# Mean nearest-neighbour distance, density and formation energy of crystals of two elements

The mean nearest-neighbour distance, density and formation energy shown here were obtained from PBEsol calculations in VASP 6.6.1 for 10 crystals of two elements. The mean atomic mass in the table was not a result of the calculations but followed directly from the formula of each crystal.

| crystal | mean nearest-neighbour distance (Å) | density (g/cm³) | formation energy (eV/atom) | mean atomic mass (u) |
|---|---|---|---|---|
| Sc3N2 (R-3m) | 2.19 | 3.871 | -1.68 | 32.58 |
| TiS2 (rutile) | 2.35 | 3.276 | -1.24 | 37.33 |
| Be2Ru (P6_3/mmc) | 2.25 | 7.042 | -0.32 | 39.70 |
| NbN (zinc blende) | 2.04 | 6.756 | -0.88 | 53.46 |
| GeSe2 (P3_121) | 2.39 | 4.885 | -0.14 | 76.86 |
| Cu3Ru5 (Im-3m) | 2.56 | 11.205 | 0.53 | 87.00 |
| Ge5Sn3 (P-43m) | 2.55 | 5.512 | 0.04 | 89.91 |
| LaPd5 (P6/mmm) | 2.73 | 10.370 | -0.55 | 111.83 |
| TaNb3 (Pm-3n) | 2.70 | 10.621 | 0.07 | 114.92 |
| Ag3Au (Pmm2) | 2.84 | 12.928 | -0.03 | 130.15 |

The formation energy ranged from -1.68 eV/atom for Sc3N2 to 0.53 eV/atom for Cu3Ru5. When the crystals were compared, those with a higher formation energy mostly also had a higher mean atomic mass. The trend was broken by Cu3Ru5 and Ag3Au: although the formation energy of Cu3Ru5 (0.53 eV/atom) was higher than that of Ag3Au (-0.03 eV/atom), its mean atomic mass (87.00 u) was lower than that of Ag3Au (130.15 u).